This table gives densities of states near the Fermi level for 17 crystals that contain phosphorus. The values are not measured. They were calculated with PW91, using FLEUR. All structures had first been relaxed with PBEsol. The properties were then calculated with another method. The mean atomic mass follows from the chemical formula alone, so it is not a calculated result.

```
crystal              DOS within 0.2 eV of the Fermi level (states/eV per atom)  mean atomic mass (u)
SrCuP (P6_3/mmc)                                                         0.109                 60.71
YP (rock salt)                                                           0.109                 59.94
Al3PN2 (P3m1)                                                            0.117                 23.32
Zr3P2S3 (P-62m)                                                          0.201                 53.98
NaP (P4/mmm)                                                             0.266                 26.98
Ir2P (antifluorite)                                                      0.293                138.47
GaP (NiAs type)                                                          0.364                 50.35
Fe3NiP4 (Pm)                                                             0.364                 43.77
MoP (WC type)                                                            0.385                 63.46
CaFe2P2 (I4/mmm)                                                         0.405                 42.74
CoP4 (Immm)                                                              0.462                 36.57
Na3In3P2 (Pmmm)                                                          0.473                 59.42
BaFe2P2 (I4/mmm)                                                         0.502                 62.19
BaFe2AsP (I4mm)                                                          0.562                 70.98
Ti4CdP4S (I4/mmm)                                                        0.760                 45.98
MnP (Pnma)                                                               1.054                 42.96
Fe2P (antifluorite)                                                      1.060                 47.55
```

The density of states near the Fermi level does not follow the mean atomic mass in any clear way for these crystals. For Fe3NiP4 and MnP, the mean atomic mass is 43.77 u and 42.96 u, respectively, which is nearly the same. The density of states near the Fermi level is 0.364 states/eV per atom and 1.054 states/eV per atom, which is clearly different.